Table of maximum atomic spin moment, degree of spin polarisation near the Fermi level and density of states near the Fermi level for crystals that contain cobalt

This exercise uses 6 crystals that contain cobalt. Their maximum atomic spin moment, degree of spin polarisation near the Fermi level and density of states near the Fermi level come from calculations with HLE17 in VASP. Before these calculations, the structures had been relaxed with PBEsol.

```
crystal      structure  max. spin moment of an atom (μB)  degree of spin polarisation (%)  DOS within 0.2 eV of the Fermi level (states/eV per atom)
Mn4Al5Co        P4/mmm                             3.294                            44.55                                                       0.57
AlCo3       Cu3Au type                             1.467                            44.76                                                       0.61
Al3Co4          I4/mmm                             1.367                            45.74                                                       0.62
Mn4Co2SiPb       P-4m2                             3.752                            50.02                                                       0.69
Mn4Co2SiGe       P-4m2                             3.533                            59.77                                                       0.84
Co8Pt           I4/mmm                             1.774                            73.30                                                       0.78
```

The degree of spin polarisation near the Fermi level ranges from 44.55 % for Mn4Al5Co to 73.30 % for Co8Pt. As a rule, the degree of spin polarisation near the Fermi level is higher in the crystals whose density of states near the Fermi level is higher. The rule is not strict. The trend has exceptions. One is Mn4Co2SiGe. Its density of states near the Fermi level is 0.84 states/eV per atom, above the 0.78 states/eV per atom of Co8Pt. But its degree of spin polarisation near the Fermi level, 59.77 %, is lower than the 73.30 % of Co8Pt. On average, the degree of spin polarisation near the Fermi level is 45.02 % for the crystals that contain aluminium, of which there are 3. It is 61.03 % for the rest.